This table covers 15 crystals of space group Pnnm. Their minimum optical phonon frequency, lattice parameter b and linear thermal expansion coefficient at 300 K were calculated with PBEsol using VASP.

| crystal | min. optical phonon at Γ (cm⁻¹) | b (Å) | linear thermal expansion at 300 K (×10⁻⁶/K) |
|---|---|---|---|
| RuAs2 | 128.62 | 6.17 | 6.3 |
| FeSe2 | 149.41 | 5.69 | 8.5 |
| FeTe2 | 114.33 | 6.16 | 9.1 |
| FeS2 | 209.01 | 5.34 | 7.2 |
| OsS2 | 129.32 | 5.63 | 5.8 |
| OsAs2 | 129.59 | 6.19 | 5.7 |
| CdCl2 | 53.20 | 6.32 | 20.9 |
| OsP2 | 155.50 | 5.90 | 4.4 |
| FeP2 | 208.34 | 5.58 | 5.6 |
| FeAs2 | 128.45 | 5.91 | 7.6 |
| RuP2 | 191.30 | 5.87 | 4.8 |
| CuSe2 | 61.46 | 6.11 | 13.3 |
| CoTe2 | 93.17 | 6.19 | 9.4 |
| RuSe2 | 125.73 | 5.94 | 7.0 |
| CoSe2 | 120.43 | 5.72 | 9.1 |

Of the crystals listed, CdCl2 has the largest linear thermal expansion coefficient at 300 K, 20.9 ×10⁻⁶/K, and OsP2 the smallest, 4.4 ×10⁻⁶/K. In most cases, a crystal whose minimum optical phonon frequency is higher has a smaller linear thermal expansion coefficient at 300 K. FeS2 runs against this tendency: its minimum optical phonon frequency of 209.01 cm⁻¹ is higher than that of OsAs2 (129.59 cm⁻¹), yet its linear thermal expansion coefficient at 300 K, 7.2 ×10⁻⁶/K, is larger than the 5.7 ×10⁻⁶/K of OsAs2. Down one group of the periodic table, with only one element changed, the linear thermal expansion coefficient at 300 K rises at each step: FeS2 7.2 ×10⁻⁶/K, FeSe2 8.5 ×10⁻⁶/K, FeTe2 9.1 ×10⁻⁶/K.